## Lattice parameter a and density for a set of crystals of space group P2_1 that contain oxygen

For 6 crystals of space group P2_1 that contain oxygen, the following table gives the lattice parameter a and density as calculated with CHGNet 0.3.0 in the chgnet package. The column for mean atomic mass comes from the formula alone and not from the calculations.

| crystal | a (Å) | mean atomic mass (u) | density (g/cm³) |
|---|---|---|---|
| Hf2S3O | 5.8182 | 78.19 | 6.804 |
| ZrHfO4 | 5.0819 | 55.62 | 8.009 |
| ScTaO4 | 5.0694 | 48.32 | 7.146 |
| YTaO4 | 5.2231 | 55.64 | 7.488 |
| SiGeO4 | 5.0265 | 27.45 | 2.847 |
| LiFeP2O7 | 4.9216 | 21.52 | 2.906 |

Sorting the crystals by lattice parameter a gives exactly the same order as sorting them by mean atomic mass, without exception. Hf2S3O has the largest lattice parameter a in the table, 5.8182 Å, and LiFeP2O7 has the smallest, 4.9216 Å.